This table contains 16 sheets that contain selenium. Their layer spacing and ionisation energy were computed in VASP with r2SCAN+D3(BJ).

```
crystal                       form  layer spacing (Å)  ionisation energy (eV)
Zr3Se2S4                  2 layers              6.017                   6.447
ZrSeS                     2 layers              6.084                   6.167
PtSnSe2S2                 2 layers              5.785                   6.134
In4Se3S                   2 layers              8.404                   5.992
ZrHf4Se10                 2 layers              6.219                   5.888
Bi2TeSe2   turned 180°, Se over Te             10.070                   5.845
Zr2TiSe6                  2 layers              6.144                   5.730
MoSeS                     2 layers              6.434                   5.438
WMoSe2S2                  2 layers              6.415                   5.366
Sb2TeSe2   turned 180°, Se over Te              9.955                   5.361
Sb2Se3                    3 layers              9.657                   5.257
WSe2                      2 layers              6.562                   5.174
MoTeSe                    3 layers              6.761                   5.020
BiSbTe2Se                 3 layers             10.240                   5.019
HfTeSe                    5 layers              6.495                   4.912
Sb4Te5Se                  2 layers             10.290                   4.861
```

A tendency is seen for the ionisation energy to fall as the layer spacing rises: a larger layer spacing mostly goes with a lower ionisation energy. This tendency is not followed by Bi2TeSe2 and HfTeSe. Although Bi2TeSe2 has the larger layer spacing (10.070 Å, compared with 6.495 Å for HfTeSe), its ionisation energy of 5.845 eV is higher than the 4.912 eV of HfTeSe. For the 4 entries that contain antimony, the mean layer spacing comes to 10.035 Å. The other entries give a mean of 6.782 Å.